### Crystals that contain silicon and their calculated Young's modulus, elastic constant C13, elastic constant C11 and volume per atom

For 11 crystals that contain silicon we calculated the Young's modulus, elastic constant C13, elastic constant C11 and volume per atom with PET-OMAD-S in UPET 0.3.1, and the table collects the results.

| crystal | structure | Young's modulus (GPa) | C13 (GPa) | C11 (GPa) | volume per atom (Å³) |
|---|---|---|---|---|---|
| LaMg4Si3 | P4/mmm | 80.96 | 44 | 103.9 | 21.0 |
| Si2Sn3Pb3 | P3m1 | 41.05 | 27 | 60.9 | 32.9 |
| NbW3Si7Ge | I4mm | 364.24 | 96 | 418.8 | 13.8 |
| SiGe4Sn | I-4m2 | 82.03 | 46 | 109.5 | 24.0 |
| Sc3Si2Cl | P-3m1 | 78.50 | 43 | 89.5 | 19.7 |
| ZrSi4GeN8 | R3m | 430.50 | 119 | 526.3 | 9.5 |
| ZnCu2SiSe4 | I-42m | 76.46 | 59 | 94.6 | 20.7 |
| SiGePbC | P3m1 | 113.04 | 40 | 141.2 | 19.7 |
| WSiAs | P4/nmm | 197.86 | 133 | 212.4 | 15.1 |
| NbWSi4 | P4/mmm | 326.90 | 100 | 309.9 | 13.9 |
| Si3Ge | P3m1 | 120.11 | 38 | 149.2 | 20.6 |

The volume per atom and the Young's modulus mostly pull in opposite directions here. Where the volume per atom is larger, the Young's modulus is usually lower. SiGe4Sn and Sc3Si2Cl go against the trend. SiGe4Sn has the larger volume per atom of the two (24.0 Å³ versus 19.7 Å³), but its Young's modulus of 82.03 GPa is higher than the 78.50 GPa we get for Sc3Si2Cl. For the 3 crystals that contain tungsten, the volume per atom averages 14.3 Å³, compared with 21.0 Å³ for the remaining ones.